The table below lists the volume per atom, density, band gap and density of states near the Fermi level of 11 crystals that contain aluminium, all calculated with revTPSS in VASP 6.6.1.

| crystal | structure | volume per atom (Å³) | density (g/cm³) | band gap (eV) | DOS within 0.2 eV of the Fermi level (states/eV per atom) |
|---|---|---|---|---|---|
| CaAl2Ge2 | P-3m1 | 21.41 | 3.71 | 0.0 | 0.12 |
| Ti3Al5 | P4/mmm | 15.63 | 3.70 | 0.0 | 0.65 |
| NbAl2 | fluorite | 19.82 | 4.10 | 0.0 | 1.08 |
| AlInO3 | cubic perovskite | 9.99 | 6.31 | 0.0 | 0.22 |
| TiNbAl5W | P4/mmm | 15.67 | 6.09 | 0.0 | 0.50 |
| Al4CoNiRu2 | R-3m | 12.36 | 7.18 | 0.0 | 0.20 |
| Ca3Al | Fm-3m | 30.90 | 1.98 | 0.0 | 0.72 |
| AlGaCo2 | P4/mmm | 11.31 | 7.88 | 0.0 | 0.54 |
| AlGaRu2 | P4/mmm | 13.29 | 9.33 | 0.0 | 0.82 |
| AlSb | R-3m | 22.04 | 5.60 | 0.0 | 0.51 |
| Al5NiCuPt2 | P3m1 | 16.13 | 7.41 | 0.0 | 0.49 |

No crystal here has a density above that of AlGaRu2, 9.33 g/cm³, and none falls below that of Ca3Al, 1.98 g/cm³. The table shows an opposing tendency: a larger volume per atom usually goes with a lower density.

Compare AlGaRu2 with AlInO3. The volume per atom is larger for AlGaRu2, 13.29 Å³ against 9.99 Å³, and still the density of AlGaRu2 is higher: 9.33 g/cm³ against 6.31 g/cm³. Why is AlGaRu2 denser than AlInO3 when its volume per atom is larger? Its average atomic mass of 74.7 u outweighs the 38.0 u of AlInO3, and since density is mean atomic mass divided by volume per atom, this accounts for it. Compare AlSb with Ti3Al5 and the rule fails again. The volume per atom is larger for AlSb, 22.04 Å³ rather than 15.63 Å³. The density, however, is higher for AlSb: 5.60 g/cm³, where Ti3Al5 has 3.70 g/cm³. AlSb has the larger volume per atom, yet it is the denser of the two. The reason is that its atoms are heavier on average, at 74.4 u against 34.8 u for Ti3Al5, and density is mean atomic mass divided by volume per atom.